# Volume per atom and density of states near the Fermi level of crystals of space group R-3m

I ran PBEsol calculations in VASP for 15 crystals of space group R-3m, and the table collects their volume per atom and density of states near the Fermi level.

```
crystal,volume per atom (Å³),DOS within 0.2 eV of the Fermi level (states/eV per atom)
AlCu7,11.817,0.31
Mo4Se3,16.886,0.61
Ag4Au,16.679,0.26
La2Au4HgGe,21.924,0.44
Zr2Ti3N5,10.315,0.39
Cd4SnTe5,27.715,0.19
InNi,15.764,0.50
IrRu3,13.543,0.97
YZr2,24.741,1.36
In2Fe3Mo3,14.530,1.01
CoNi2Pt,11.889,1.22
Al2FeCo4Mo,11.774,0.57
Ag2Bi,21.474,0.31
HgSnSe2,24.368,0.39
In2TeS,25.352,0.47
```

The largest volume per atom in the table belongs to Cd4SnTe5 (27.715 Å³), the smallest to Zr2Ti3N5 (10.315 Å³). Knowing the density of states near the Fermi level of a crystal here tells you little about its volume per atom.